**Calculated maximum zone-centre phonon frequency without LO shift and lattice parameter a of crystals of space group F-43m that contain oxygen**

The table lists the maximum zone-centre phonon frequency without LO shift and lattice parameter a of 8 crystals of space group F-43m that contain oxygen, calculated with rigid-ion Morse in LAMMPS. Some of these crystals exist only on paper, and calculations of this kind do not show which ones can be made.

| crystal | max. phonon at Γ, no LO shift (cm⁻¹) | a (Å) |
|---|---|---|
| SiGeO4 | 1112 | 7.68 |
| MgAl4CoO8 | 940 | 8.07 |
| TiNi4GeO8 | 865 | 8.34 |
| TiGeO4 | 1039 | 8.08 |
| TiNi4SiO8 | 881 | 8.26 |
| SnSiO4 | 1030 | 8.15 |
| BaCaZrTiO6 | 919 | 8.08 |
| MgCr4NiO8 | 839 | 8.38 |

Sorting by maximum zone-centre phonon frequency without LO shift shows a tendency: a higher maximum zone-centre phonon frequency without LO shift is usually paired with a smaller lattice parameter a. The tendency does not hold for TiGeO4 and MgAl4CoO8. Although TiGeO4 has the higher maximum zone-centre phonon frequency without LO shift, 1039 cm⁻¹ against 940 cm⁻¹, its lattice parameter a of 8.08 Å is larger than the 8.07 Å of MgAl4CoO8. SiGeO4 has the highest maximum zone-centre phonon frequency without LO shift in the table, 1112 cm⁻¹, and MgCr4NiO8 the lowest, 839 cm⁻¹.